For 11 crystals of three elements, the maximum atomic spin moments were calculated with r2SCAN using VASP. The results are tabulated below. Before these calculations, the structures were relaxed with rev-vdW-DF2. The mean atomic mass in the table was not a calculated result but followed from the formula.

| crystal | mean atomic mass (u) | max. spin moment of an atom (μB) |
|---|---|---|
| CrSbI (P-6m2) | 100.2 | 3.926 |
| Cr2SbTe2 (P6_3/mmc) | 96.2 | 3.152 |
| V2SbTe2 (P6_3/mmc) | 95.8 | 1.776 |
| CrPtS4 (P2/m) | 62.6 | 2.826 |
| MoSnCl4 (P2/m) | 59.4 | 2.091 |
| CrSBr (Pmmn) | 54.7 | 3.053 |
| MnGa2S4 (R3m) | 46.1 | 4.176 |
| FeSbO3 (P4mm) | 45.1 | 3.942 |
| MnSbO3 (P4mm) | 44.9 | 3.516 |
| MnGeCl6 (R3) | 42.5 | 4.488 |
| VMoO5 (P4/n) | 32.4 | 0.933 |

The largest maximum atomic spin moment in the table belonged to MnGeCl6 (4.488 μB), the smallest to VMoO5 (0.933 μB). Sorting by the mean atomic mass did not bring the maximum atomic spin moment into any clear order here. The mean maximum atomic spin moment was 4.060 μB for the 3 crystals that contain manganese and 2.712 μB for all other entries.